# Calculated minimum direct gaps of crystals that contain germanium

This table gives calculated values of minimum direct gaps for 7 crystals that contain germanium. The calculations were done with G0W0@PBE in VASP. A separate method, rVV10, was used to relax the crystal structures before these calculations were run. The mean atomic mass in the table is not a result of the calculations. It follows directly from the chemical formula.

```
crystal    structure  minimum direct gap (eV)  mean atomic mass (u)
GeTe             R3m                      1.0                   100
Ge2Sb2Te5      P-3m1                      0.5                   114
GeSe            Pnma                      1.3                    76
Sc2Ge2Se5      P-3m1                      1.2                    70
GeS             Pnma                      1.7                    52
GeTe       rock salt                      0.5                   100
Ge2TeSe       Pmc2_1                      0.8                    88
```

The mean atomic mass and the minimum direct gap tend to move in opposite directions in this table, although not without exception. Compared with Ge2TeSe, GeTe (R3m) has the higher mean atomic mass (100 u against 88 u), yet its minimum direct gap of 1.0 eV is larger than the 0.8 eV of Ge2TeSe.